This file holds maximum gap near the Fermi level and defect formation energy for 9 point defects in crystals that contain bismuth. The values come from PBE calculations run in VASP.

\begin{tabular}{lrrrr}
\hline
crystal & crystal structure & defect & max. gap near the Fermi level (eV) & defect formation energy (eV) \\
\hline
TlBiSe2 & R-3m & Bi-on-Tl antisite, cell of 28 atoms & 0.2 & 1.4 \\
Sc3BiTe3Se2S & – & Se vacancy (next to 2 Bi and 4 Sc), sheet, cell of 19 atoms & 0.3 & 3.0 \\
InBiSe3 & – & Se vacancy (next to 1 Bi and 2 In), sheet, cell of 19 atoms & 0.3 & 1.8 \\
Bi2SeO2 & I4/mmm & Cu interstitial, cell of 26 atoms & 0.5 & 1.6 \\
Mg6BiSbAs2 & C2 & Sb-on-As antisite (site 1 of 2), cell of 30 atoms & 0.6 & 0.7 \\
SnBiSbTe4 & – & Sn vacancy, sheet, cell of 27 atoms & 0.6 & 1.5 \\
AgBiS2 & R-3m & Ag-on-Bi antisite, cell of 28 atoms & 0.7 & 1.4 \\
ZrCoBi & half-Heusler & Co vacancy, cell of 47 atoms & 0.8 & 1.6 \\
TlBiF4 & P2\_1 & F vacancy (site 2 of 4), cell of 23 atoms & 1.8 & 4.4 \\
\hline
\end{tabular}

Knowing the defect formation energy of a crystal here does not help predict its maximum gap near the Fermi level. Among these crystals, the defect formation energy of the F vacancy in TlBiF4 is highest, at 4.4 eV. The defect formation energy of the Sb-on-As antisite in Mg6BiSbAs2 is lowest, at 0.7 eV.